**Comparison of point defects in crystals that contain silver by calculated maximum shift of a host atom, defect formation energy and outward shift of the neighbours**

The maximum shift of a host atom, defect formation energy and outward shift of the neighbours of 9 point defects in crystals that contain silver are listed in the table below. All values were calculated with PBE in VASP 6.6.1.

| crystal | crystal structure | defect | max. shift of a host atom (Å) | defect formation energy (eV) | mean outward shift of neighbours (Å) |
|---|---|---|---|---|---|
| LiAlAg2 | Heusler | Al vacancy, cell of 31 atoms | 0.0 | 1.296 | −0.037 |
| ZnInAg6 | P4/mmm | Zn-on-In antisite, cell of 32 atoms | 0.1 | 0.061 | −0.050 |
| CaAg | Cmcm | Ca vacancy, cell of 23 atoms | 0.1 | 1.859 | 0.033 |
| Al3NiAg2 | P4/mmm | Al-on-Ni antisite, cell of 24 atoms | 0.1 | 2.729 | 0.112 |
| In2CuAgS4 | I-4 | Ag vacancy, cell of 31 atoms | 0.1 | 0.748 | −0.122 |
| InCu2Ag3 | P-6m2 | Cu-on-In antisite, cell of 24 atoms | 0.2 | −0.572 | −0.079 |
| CdAg2O4 | I4_1/amd | Ag vacancy, cell of 27 atoms | 0.2 | 3.805 | 0.085 |
| AgBiTeSe | R3m | Te-on-Ag antisite, cell of 28 atoms | 0.2 | 1.265 | 0.151 |
| LiAgCl2 | P3m1 | Cl-on-Li antisite, cell of 36 atoms | 1.1 | 4.061 | 0.283 |

The defect formation energy is highest for the Cl-on-Li antisite in LiAgCl2 (4.061 eV) and lowest for the Cu-on-In antisite in InCu2Ag3 (−0.572 eV). In most cases, the defect formation energy is higher where the outward shift of the neighbours is larger. Counter to the trend, the Te-on-Ag antisite in AgBiTeSe shows a defect formation energy of 1.265 eV, which is lower than the 1.859 eV found for the Ca vacancy in CaAg, even though the Te-on-Ag antisite in AgBiTeSe has the larger outward shift of the neighbours (0.151 Å against 0.033 Å). A mean defect formation energy of 0.079 eV is obtained for the 3 crystals that contain indium, and one of 2.502 eV for the rest.

Neutral defects are assumed throughout, and atoms added or removed are taken from or given to the pure elements.